# Calculated minimum direct gaps of crystals of two elements

The following values are calculated, not measured: minimum direct gaps for 12 crystals of two elements, obtained with r2SCAN in GPAW 26.7.0. These values refer to structures relaxed beforehand with PBE. Unlike the other columns, the mean atomic mass is taken from the formula rather than from any calculation.

| crystal | structure | minimum direct gap (eV) | mean atomic mass (u) |
|---|---|---|---|
| SnO2 | Fd-3m | 2.149 | 50 |
| InTe | I4/mcm | 0.218 | 121 |
| K3P | P6_3/mmc | 0.633 | 37 |
| NaS | P6_3/mmc | 1.592 | 28 |
| GeTe | rock salt | 0.260 | 100 |
| TiO2 | P4_2/mnm | 2.193 | 27 |
| MgF2 | Imma | 7.339 | 21 |
| BiS2 | C2/m | 1.564 | 91 |
| GeO2 | Pbcn | 2.024 | 35 |
| Nb2O5 | Pbam | 2.931 | 38 |
| SiGe3 | Cm | 0.608 | 61 |
| PbTe | P6_3/mmc | 1.368 | 167 |

The mean atomic mass and the minimum direct gap broadly move in opposite directions. Crystals with a higher mean atomic mass mostly have a smaller minimum direct gap. One departure from the trend: Nb2O5 has a higher mean atomic mass than NaS (38 u versus 28 u), while its minimum direct gap is larger (2.931 eV versus 1.592 eV). Likewise, SnO2 has a higher mean atomic mass than K3P (50 u compared with 37 u), while the minimum direct gap of SnO2, 2.149 eV, is larger than the 0.633 eV found for K3P. The minimum direct gap ranges from 0.218 eV for InTe to 7.339 eV for MgF2. The 3 crystals that contain tellurium have a mean minimum direct gap of 0.615 eV, against 2.337 eV for the others.